The table lists the maximum atomic spin moment and maximum gap near the Fermi level of 14 point defects in crystals that contain oxygen, calculated with B3PW91 in VASP 6.6.1. Before these calculations, the structures were relaxed with a different method, r2SCAN.

| crystal | crystal structure | defect | max. spin moment of an atom (μB) | max. gap near the Fermi level (eV) |
|---|---|---|---|---|
| Li3TaO4 | I-43m | Mg-doped, cell of 32 atoms | 0.35 | 4.46 |
| CaTaAlO5 | C2/c | Cd-doped, cell of 32 atoms | 0.30 | 3.87 |
| ScVO4 | I4_1/amd | Hf-doped, cell of 48 atoms | 0.17 | 3.58 |
| La2O3 | P-3m1 | Ti-doped, cell of 45 atoms | 0.81 | 3.53 |
| LiTaO3 | R3c | Pb-doped, cell of 40 atoms | 0.16 | 3.46 |
| CaGe2O5 | Pbam | In-doped, cell of 32 atoms | 0.28 | 3.38 |
| Mg3ZnGe2O8 | R-3m | In-doped, cell of 28 atoms | 0.22 | 3.01 |
| In2Si2O7 | Fd-3m | Ga-doped, cell of 44 atoms | 0.14 | 2.97 |
| Mg2VO3 | Immm | V vacancy, cell of 47 atoms | 2.57 | 2.39 |
| HfWO5 | Cc | Ta-doped, cell of 28 atoms | 0.64 | 2.11 |
| LiNbO3 | R3c | Pd-doped, cell of 40 atoms | 0.24 | 1.69 |
| V2O5 | C2/c | Mo-doped, cell of 42 atoms | 0.76 | 1.56 |
| InCuO2 | R-3m | P-doped, cell of 28 atoms | 0.14 | 1.27 |
| LiO | P6_3/mmc | Fe-doped, cell of 72 atoms | 0.74 | 1.18 |

For these crystals, knowing the maximum atomic spin moment says little about the maximum gap near the Fermi level. The maximum gap near the Fermi level ranges from 1.18 eV for Fe-doped LiO to 4.46 eV for Mg-doped Li3TaO4. For the 3 crystals that contain tantalum, the mean maximum gap near the Fermi level comes to 3.93 eV. The remaining crystals have a mean of 2.42 eV.